The effective electron mass and minimum direct gap of crystals that contain strontium

The table below lists the effective electron mass and minimum direct gap of 11 crystals that contain strontium, which I calculated with PBE in GPAW 26.7.0. The geometries used here come from an earlier relaxation with PBEsol, which is a different method. One column differs from the others: the mean atomic mass is given by the formula, not by the calculations.

```
crystal             electron mass (mₑ)  minimum direct gap (eV)  mean atomic mass (u)
Sr2ZrSnO6 (P4/m)                  0.45                    3.913                 48.12
SrSb2O6 (P-31m)                   0.41                    3.351                 47.46
Sr2BBrN2 (R-3m)                   0.38                    3.021                 48.99
BaSrHfTiO6 (F-43m)                0.62                    2.544                 54.73
SrTi2PbO6 (Imm2)                  0.70                    2.241                 48.65
Sr2TaBiO6 (Pmm2)                  2.15                    2.178                 66.12
Sr2TiPbO6 (I4/m)                  0.40                    1.827                 52.63
BaSrNF (R3m)                      0.68                    1.569                 64.49
Sr2TiPbO6 (P4mm)                  0.32                    1.510                 52.63
SrZnAsI (Pmm2)                    0.21                    1.491                 88.71
Sr2ZrPbO6 (P4mm)                  0.25                    1.428                 56.97
```

The minimum direct gap ranges from 1.428 eV for Sr2ZrPbO6 up to 3.913 eV for Sr2ZrSnO6. As a rough rule, the higher the mean atomic mass, the smaller the minimum direct gap, with some exceptions. I would point to Sr2TaBiO6 and Sr2TiPbO6 (P4mm) as a case that goes against this. Although Sr2TaBiO6 has the higher mean atomic mass (66.12 u, compared with 52.63 u), its minimum direct gap (2.178 eV) is larger than that of Sr2TiPbO6 (P4mm) (1.510 eV). The 4 crystals that contain lead have a mean minimum direct gap of 1.752 eV, the others one of 2.581 eV.